# Maximum zone-centre phonon frequency without LO shift and density calculated for crystals of the Cu3Au type that contain platinum

For 6 crystals of the Cu3Au type that contain platinum, the maximum zone-centre phonon frequency without LO shift and density were calculated with LDA, using SIESTA 5.4.2. The results are given in the table below.

| crystal | max. phonon at Γ, no LO shift (cm⁻¹) | density (g/cm³) |
|---|---|---|
| Cu3Pt | 259.9 | 13.46 |
| Pd3Pt | 235.4 | 15.01 |
| PdPt3 | 219.6 | 19.70 |
| AgPt3 | 213.1 | 19.20 |
| AuPt3 | 192.7 | 21.47 |
| HgPt3 | 186.5 | 20.77 |

In most cases, a higher maximum zone-centre phonon frequency without LO shift goes together with a lower density. Comparing PdPt3 with AgPt3 shows an exception. The maximum zone-centre phonon frequency without LO shift of PdPt3 is higher (219.6 cm⁻¹ against 213.1 cm⁻¹), while its density is higher (19.70 g/cm³ against 19.20 g/cm³).

LDA usually gives volumes slightly smaller than measured, and so densities slightly too high.